The table lists 14 films with (10-10) faces with their surface energy and work function, calculated with r2SCAN+rVV10 in the unnamed code.

| crystal | crystal structure | film | surface energy (J/m²) | work function (eV) |
|---|---|---|---|---|
| CoS(10-10) | NiAs type | 8.6 Å | 0.98 | 5.340 |
| SiGe2Pb3C6(10-10) | P31m | 15.6 Å | 1.33 | 4.892 |
| CoRe3(10-10) | P6_3/mmc | 13.8 Å | 3.87 | 4.848 |
| Cu3Ge(10-10) | P6_3/mmc | 13.6 Å | 1.38 | 4.747 |
| AlNi(10-10) | R-3m | 8.7 Å | 1.82 | 4.509 |
| Ni2Cu7(10-10) | P-31m | 7.5 Å | 2.44 | 4.393 |
| Nb2Al3Cu(10-10) | P6_3/mmc | 8.8 Å | 2.47 | 4.285 |
| SnPb2Te2Se(10-10) | P-3m1 | 3.9 Å | 0.63 | 4.089 |
| MgGa3Ni4(10-10) | R-3m | 3.6 Å | 1.85 | 3.998 |
| NbN(10-10) | NiAs type | 12.9 Å | 2.84 | 3.836 |
| Y(10-10) | hcp | 9.3 Å | 1.16 | 3.449 |
| MgSc2N(10-10) | P6_3/mmc | 5.5 Å | 1.49 | 3.237 |
| Ba4CdHgSn2(10-10) | R-3m | 8.7 Å | 0.69 | 2.796 |
| Ca3Ag3SbAs2(10-10) | P-62m | 12.5 Å | 1.13 | 2.330 |

The highest surface energy belongs to CoRe3(10-10), at 3.87 J/m². The lowest belongs to SnPb2Te2Se(10-10), at 0.63 J/m². Knowing the surface energy of a crystal in this table says little about its work function.